Listed here are the gap between filled and empty levels, defect formation energy and maximum atomic spin moment of 17 point defects in crystals that contain silicon. Each value was computed with PBEsol in Quantum ESPRESSO 7.5.

| crystal | crystal structure | defect | gap between filled and empty levels (eV) | defect formation energy (eV) | max. spin moment of an atom (μB) |
|---|---|---|---|---|---|
| Ti2Pt2SiGe | R3m | Ti-on-Pt antisite (next to 1 Ge, 3 Si and 4 Ti), cell of 24 atoms | 0.0 | 4.821 | 0.999 |
| Si5GeN8 | I-4 | Si vacancy (site 2 of 2), cell of 27 atoms | 0.0 | 10.506 | 0.406 |
| Mg2SiGeO6 | R3 | Mg-on-Ge antisite, cell of 40 atoms | 0.0 | 2.766 | 0.155 |
| BaTiSi3O9 | P-6c2 | Li interstitial, cell of 29 atoms | 0.0 | -0.029 | 0.464 |
| Ge2SiN4 | Pm | Ge vacancy (site 4 of 4), cell of 27 atoms | 0.0 | 9.271 | 0.712 |
| MgSiO3 | C2/m | Mg-on-Si antisite, cell of 30 atoms | 0.0 | 4.215 | 0.478 |
| Si2GeN4 | Cc | Si vacancy (site 1 of 2), cell of 27 atoms | 0.0 | 10.450 | 0.435 |
| CaLi2SiO4 | I-42m | Ca vacancy, cell of 31 atoms | 0.0 | 9.333 | 0.179 |
| Mg2SiSnN4 | I-4 | Mg vacancy (site 1 of 2), cell of 31 atoms | 0.0 | 6.601 | 0.304 |
| Mg2TiSiO6 | R3 | Mg-on-Ti antisite, cell of 40 atoms | 0.0 | 6.574 | 0.198 |
| Al2SiO5 | P-1 | Al vacancy (site 3 of 4), cell of 31 atoms | 0.0 | 12.902 | 0.394 |
| Si2CN4 | Aea2 | Si vacancy, cell of 27 atoms | 0.1 | 12.066 | 0.318 |
| SiO2 | P3_221 | Cu interstitial, cell of 28 atoms | 0.1 | 4.519 | 0.094 |
| Si3Ge3N8 | Cc | N-on-Si antisite (site 1 of 3), cell of 28 atoms | 0.2 | 8.802 | 0.211 |
| Si3N4 | I-43d | Si-on-N antisite, cell of 28 atoms | 0.2 | 5.740 | 0.172 |
| MgSiN2 | I-42d | Mg vacancy, cell of 31 atoms | 0.3 | 5.917 | 0.298 |
| SiGeO4 | P2_1 | Ge vacancy, cell of 23 atoms | 1.1 | 11.772 | 0.755 |

In this table, the maximum atomic spin moment does not clearly track the defect formation energy. At 0.999 μB, the maximum atomic spin moment of the Ti-on-Pt antisite in Ti2Pt2SiGe is the largest here. The maximum atomic spin moment of the Cu interstitial in SiO2, 0.094 μB, is the smallest. Of these crystals, 7 contain germanium. Their mean maximum atomic spin moment is 0.525 μB, against 0.290 μB for the others. The defects carry no charge. Atoms are exchanged with the pure elements in the energies given.